## Table of band gap, surface energy and ionisation energy for films that contain phosphorus

Calculated band gap, surface energy and ionisation energy are given here for 13 films that contain phosphorus. The method is r2SCAN, and the program is the unnamed code.

```json
[
  {"crystal": "ThAgPO(100)", "crystal structure": "P4/nmm", "film": "7.9 Å", "band gap (eV)": 0.30, "surface energy (J/m²)": 1.45, "ionisation energy (eV)": 3.299},
  {"crystal": "AlBPN(11-20)", "crystal structure": "P3m1", "film": "6.3 Å", "band gap (eV)": 2.25, "surface energy (J/m²)": 1.39, "ionisation energy (eV)": 5.432},
  {"crystal": "LaZnPO(100)", "crystal structure": "P4/nmm", "film": "8.0 Å", "band gap (eV)": 1.57, "surface energy (J/m²)": 0.97, "ionisation energy (eV)": 4.002},
  {"crystal": "AlGaAsP(010)", "crystal structure": "Cm", "film": "17.7 Å", "band gap (eV)": 1.34, "surface energy (J/m²)": 0.88, "ionisation energy (eV)": 5.556},
  {"crystal": "AlGaIn2P4(010)", "crystal structure": "Cm", "film": "8.1 Å", "band gap (eV)": 1.67, "surface energy (J/m²)": 0.80, "ionisation energy (eV)": 5.647},
  {"crystal": "Al2PN(11-20)", "crystal structure": "P3m1", "film": "5.2 Å", "band gap (eV)": 1.85, "surface energy (J/m²)": 0.79, "ionisation energy (eV)": 5.558},
  {"crystal": "GaP(10-10)", "crystal structure": "wurtzite", "film": "13.3 Å", "band gap (eV)": 1.59, "surface energy (J/m²)": 0.79, "ionisation energy (eV)": 5.432},
  {"crystal": "Al2Ga2AsP3(010)", "crystal structure": "Cm", "film": "3.9 Å", "band gap (eV)": 2.33, "surface energy (J/m²)": 0.73, "ionisation energy (eV)": 5.973},
  {"crystal": "NaSnP(11-20)", "crystal structure": "P6_3mc", "film": "7.9 Å", "band gap (eV)": 1.20, "surface energy (J/m²)": 0.62, "ionisation energy (eV)": 3.805},
  {"crystal": "Ba3P4(010)", "crystal structure": "Fdd2", "film": "9.2 Å", "band gap (eV)": 0.81, "surface energy (J/m²)": 0.52, "ionisation energy (eV)": 2.784},
  {"crystal": "Ga4SbAsP2(11-20)", "crystal structure": "R3m", "film": "4.1 Å", "band gap (eV)": 1.91, "surface energy (J/m²)": 0.52, "ionisation energy (eV)": 5.522},
  {"crystal": "CdPbAsP(010)", "crystal structure": "Cc", "film": "4.3 Å", "band gap (eV)": 1.03, "surface energy (J/m²)": 0.46, "ionisation energy (eV)": 5.368},
  {"crystal": "In5Sb2AsP2(11-20)", "crystal structure": "R3m", "film": "4.4 Å", "band gap (eV)": 1.74, "surface energy (J/m²)": 0.40, "ionisation energy (eV)": 5.298}
]
```

- The ionisation energy ranges from 2.784 eV for Ba3P4(010) to 5.973 eV for Al2Ga2AsP3(010).
- In most pairs of crystals, the one with the higher ionisation energy also has the larger band gap.
- One exception is AlGaAsP(010). Its ionisation energy of 5.556 eV exceeds the 5.298 eV of In5Sb2AsP2(11-20). Its band gap, 1.34 eV, is nevertheless smaller than the 1.74 eV of In5Sb2AsP2(11-20).
- AlGaIn2P4(010) and AlBPN(11-20) likewise run against the tendency. The ionisation energy of AlGaIn2P4(010), 5.647 eV, is higher than that of AlBPN(11-20), 5.432 eV. The band gap of AlGaIn2P4(010), 1.67 eV, is still smaller than that of AlBPN(11-20), 2.25 eV.
- The ionisation energy hardly separates AlBPN(11-20) (5.432 eV) from CdPbAsP(010) (5.368 eV). The band gap does, at 2.25 eV against 1.03 eV.